Results for crystals of space group P6/mmm: elastic constant C12 and formation energy

Each row below is one of 16 crystals of space group P6/mmm, with its elastic constant C12 and formation energy as calculated by the unnamed code using PBEsol.

| crystal | C12 (GPa) | formation energy (eV/atom) |
|---|---|---|
| InNi3Sn2 | 100 | -0.298 |
| SrGa2Pt3 | 75 | -0.870 |
| KAs4IO6 | 52 | -1.344 |
| WO3 | 91 | -2.178 |
| LaH2F | 32 | -1.647 |
| ScNbB4 | 58 | -0.956 |
| ThLaIr6B4 | 132 | -0.682 |
| IrSn | 135 | -0.162 |
| Mn3Ge2Sn | 94 | -0.142 |
| LaPd2Si3 | 121 | -0.715 |
| Cu3W4 | 279 | 0.286 |
| GaIr3Ge2 | 151 | -0.196 |
| Mn3Ge2Pb | 88 | -0.014 |
| LaPd5 | 120 | -0.547 |
| LuB2 | 47 | -0.753 |
| ZrNbB4 | 94 | -0.943 |

At the upper end of the elastic constant C12 range is Cu3W4, with 279 GPa. At the lower end is LaH2F, with 32 GPa. As a rule of thumb for this set, the higher the elastic constant C12, the higher the formation energy, with some exceptions. An example that goes the other way: the elastic constant C12 of ThLaIr6B4 (132 GPa) is higher than that of Mn3Ge2Pb (88 GPa), and still ThLaIr6B4 has a lower formation energy, -0.682 eV/atom compared with -0.014 eV/atom. The same happens with WO3 and LuB2. Although WO3 has a higher elastic constant C12 than LuB2 (91 GPa versus 47 GPa), its formation energy of -2.178 eV/atom is lower than that of LuB2, which is -0.753 eV/atom.